This table gives calculated elastic constant C11 and elastic constant C12 of 7 crystals of space group P3m1. The calculations were done with PET-MAD-S 1.6+D3(BJ) in UPET.

```
crystal,C11 (GPa),C12 (GPa)
Sn2Se3S,111,40.91
ZrHfTi2S8,140,27.07
Zn2TeS,99,42.73
HfSiC2,315,92.20
Al8Te2Se3S3,95,25.95
NaBiTeSe,38,46.08
TiSn2Se2S4,126,37.54
```

No consistent trend connects the elastic constants C12 to the elastic constants C11 in this set. At 92.20 GPa, the elastic constant C12 of HfSiC2 is the highest in the table. At 25.95 GPa, that of Al8Te2Se3S3 is the lowest.